**Data brief on films that contain sulfur: band gap, surface energy, electron affinity and mean nearest-neighbour distance**

This brief covers 11 films that contain sulfur. The band gap, surface energy, electron affinity and mean nearest-neighbour distance in the table come from my PBEsol calculations in Quantum ESPRESSO.

| crystal | crystal structure | film | band gap (eV) | surface energy (J/m²) | electron affinity (eV) | mean nearest-neighbour distance (Å) |
|---|---|---|---|---|---|---|
| Li2S(111) | antifluorite | 6.6 Å | 3.546 | 0.38 | 1.16 | 2.4153 |
| Ca3SeS2(11-20) | P-6m2 | 4.0 Å | 2.798 | 0.69 | 2.43 | 2.6523 |
| Pb2SeS(11-20) | P3m1 | 4.2 Å | 1.281 | 0.27 | 3.52 | 2.7392 |
| PbS(001) | rock salt | 8.9 Å | 0.879 | 0.31 | 3.55 | 2.8563 |
| Pb3SeS2(110) | I4/mmm | 9.0 Å | 0.798 | 0.30 | 3.62 | 2.8825 |
| ZnS(110) | zinc blende | 5.7 Å | 2.298 | 0.57 | 3.70 | 2.2667 |
| SnS(010) | Pnma | 4.0 Å | 1.208 | 0.34 | 3.99 | 2.5591 |
| CdS(11-20) | wurtzite | 6.2 Å | 2.011 | 0.42 | 4.07 | 2.4700 |
| CdHgS2(11-20) | R3m | 6.2 Å | 1.251 | 0.36 | 4.43 | 2.4723 |
| Hg3SeS2(100) | I-4m2 | 6.3 Å | 0.702 | 0.25 | 4.69 | 2.5176 |
| Co2GeSeS2(001) | P2_1 | 11.1 Å | 0.178 | 0.93 | 4.95 | 2.2117 |

Of all entries, Co2GeSeS2(001) shows the largest electron affinity, 4.95 eV. At the other end is Li2S(111), with 1.16 eV. Crystals with a larger band gap mostly have a smaller electron affinity, though not in every case. CdS(11-20) and PbS(001) do not fit the tendency. With 2.011 eV against 0.879 eV, CdS(11-20) has the larger band gap, while its electron affinity of 4.07 eV is larger than the 3.55 eV of PbS(001).